Computed c/a ratio and width of the top valence band across crystals of two elements

We ran r2SCAN calculations in the unnamed code for 8 crystals of two elements. The table gives the resulting c/a ratio and width of the top valence band for each of them.

| crystal | structure | c/a | top valence band width (eV) |
|---|---|---|---|
| Al2O3 | corundum | 2.73 | 0.64 |
| GaN | wurtzite | 1.63 | 2.85 |
| BeO | wurtzite | 1.62 | 2.46 |
| Mg3Sb2 | P-3m1 | 1.59 | 2.59 |
| SiS2 | I-42d | 1.56 | 0.63 |
| PbS | P6_3/mmc | 1.20 | 2.02 |
| SiO2 | P3_221 | 1.10 | 0.58 |
| SiO2 | P3_121 | 1.10 | 0.58 |

The c/a ratio and the width of the top valence band follow each other fairly well. A larger c/a ratio usually means a larger width of the top valence band. An exception to this trend shows up with Al2O3 and Mg3Sb2. Although Al2O3 has the larger c/a ratio of the two (2.73 against 1.59), its width of the top valence band is smaller, at 0.64 eV against 2.59 eV. Splitting the table helps here: crystals that contain silicon (3 of them) average 0.60 eV in width of the top valence band, the remaining ones 2.11 eV.